### Crystals of four elements and their Young's modulus and elastic constant C11

Calculations with SevenNet-l3i5, carried out in SevenNet 0.13.0, yielded the Young's modulus and elastic constant C11 of the 13 crystals of four elements shown in the table. The mean atomic mass is not a result of the calculations but follows from the chemical formula.

| crystal | structure | Young's modulus (GPa) | C11 (GPa) | mean atomic mass (u) |
|---|---|---|---|---|
| YMg4NbO8 | I-4 | 72 | 105.41 | 29.1 |
| KGdSeO | R3m | 58 | 92.06 | 72.8 |
| Ti3Mo3Si2C4 | P3m1 | 208 | 314.10 | 44.6 |
| TiTaAl5Co | P4/mmm | 75 | 156.95 | 52.8 |
| HfTiCrN3 | P3m1 | 178 | 296.89 | 53.4 |
| Sr2FeBiO6 | P4/mmm | 177 | 257.04 | 53.6 |
| Zr3Hf2CN4 | R-3m | 332 | 419.12 | 69.9 |
| Zn3CdSe2S2 | P3m1 | 54 | 82.61 | 66.3 |
| GaInAsN | R3m | 71 | 114.96 | 68.4 |
| Si2SnPbC2 | P3m1 | 47 | 157.77 | 67.7 |
| TlBiSeS | P4/mmm | 42 | 64.57 | 131.1 |
| ZnCdNiSn | P3m1 | 42 | 74.83 | 88.8 |
| ScAl2InO6 | R3 | 232 | 350.31 | 31.0 |

The mean Young's modulus is 196 GPa among the 3 crystals that contain carbon and 100 GPa among the others. In most cases, the elastic constant C11 is higher where the Young's modulus is higher. The tendency is not followed by YMg4NbO8 and Si2SnPbC2. Although the Young's modulus of YMg4NbO8 is higher (72 GPa against 47 GPa), its elastic constant C11 is lower than that of Si2SnPbC2 (105.41 GPa against 157.77 GPa).